**Gap between filled and empty levels, change in volume per atom and distance to the site's neighbours in point defects in crystals that contain strontium**

The table lists the gap between filled and empty levels, change in volume per atom and distance to the site's neighbours of 14 point defects in crystals that contain strontium. All values were calculated with r2SCAN in the unnamed plane-wave code.

```
crystal,crystal structure,defect,gap between filled and empty levels (eV),change in volume (%),mean distance to neighbours (Å)
SrBiClO2,Cmcm,16.7% Se,0.5,0.799,3.596
SrCaSb,I4/mmm,"Si-doped, cell of 30 atoms",0.0,-1.381,3.309
SrCl2,fluorite,"Na-doped, cell of 48 atoms",0.0,-0.356,3.043
SrHfO3,I4/mcm,"Pb-doped, cell of 40 atoms",4.6,0.203,2.786
SrTiO3,I4/mcm,"Y-doped, cell of 40 atoms",0.0,-0.801,2.678
SrO2,Cmcm,12.5% Ba,3.0,2.804,2.646
Sr2NiTeO6,I4/m,"Ca-doped, cell of 50 atoms",1.8,-0.556,2.631
SrSi2,P4_332,"Ga-doped, cell of 24 atoms",0.0,0.376,2.448
SrCu2S2,I4/mmm,"As-doped, cell of 25 atoms",0.0,1.524,2.409
SrCuSeF,P4/nmm,25% Na,0.0,-0.154,2.308
SrSnO3,Imma,"N-doped, cell of 40 atoms",1.2,0.751,2.094
SrBi2O6,P-31m,"Ti-doped, cell of 27 atoms",0.0,-2.284,1.972
Sr6AlGaN6,P-6,"O-doped, cell of 28 atoms",0.0,0.348,1.928
SrRuP2O8,C2/m,3.12% N,0.5,0.200,1.667
```

The smallest distance to the site's neighbours belongs to SrRuP2O8 with 3.12% N (1.667 Å). The largest belongs to SrBiClO2 with 16.7% Se (3.596 Å). Knowing the distance to the site's neighbours of a crystal here says little about its gap between filled and empty levels.